### Crystals that contain boron and their mean nearest-neighbour distance and formation energy

I calculated the mean nearest-neighbour distance and formation energy of 14 crystals that contain boron with PBE+D3(BJ), running CP2K 2026.2, and set out the values in the table below. I have included the mean atomic mass for reference. It is taken from the formula, not computed.

| crystal | mean nearest-neighbour distance (Å) | formation energy (eV/atom) | mean atomic mass (u) |
|---|---|---|---|
| B2PN (P-4m2) | 1.7295 | -0.393 | 16.7 |
| GaB3As2N2 (Cm) | 1.6778 | -0.179 | 35.0 |
| Al2InBP4 (P3m1) | 2.2445 | -0.174 | 37.9 |
| In4BSb3As2 (Cm) | 2.4990 | 0.072 | 98.5 |
| BP (rock salt) | 2.1326 | 0.531 | 20.9 |
| B3SbP2 (Imm2) | 1.9904 | -0.127 | 36.0 |
| Ga6BSb4As3 (R3m) | 2.4521 | -0.053 | 81.5 |
| GaB4P5 (Cm) | 1.9939 | -0.349 | 26.8 |
| AlIn4B3Sb4As4 (Imm2) | 2.3635 | 0.242 | 81.6 |
| NaBCl4 (Cmcm) | 2.0382 | -1.380 | 29.3 |
| AlBP2 (P-6m2) | 2.0962 | 0.525 | 24.9 |
| BPS4 (I222) | 1.9544 | -0.394 | 28.3 |
| Ga2InB2As5 (I-4m2) | 2.2945 | 0.066 | 65.0 |
| MgB2F8 (P-3m1) | 1.4626 | -2.957 | 18.0 |

On the whole, crystals with a larger mean nearest-neighbour distance also have a higher formation energy, although the rule is not without exceptions. A counterexample: Ga6BSb4As3 (mean nearest-neighbour distance 2.4521 Å, formation energy -0.053 eV/atom) and BP (mean nearest-neighbour distance 2.1326 Å, formation energy 0.531 eV/atom). The mean nearest-neighbour distance of Ga6BSb4As3 is larger, yet its formation energy is lower.

Likewise, NaBCl4 has a larger mean nearest-neighbour distance than GaB3As2N2, at 2.0382 Å against 1.6778 Å, while its formation energy of -1.380 eV/atom is nonetheless lower than the value of -0.179 eV/atom for GaB3As2N2. The highest formation energy in the table belongs to BP and the lowest to MgB2F8.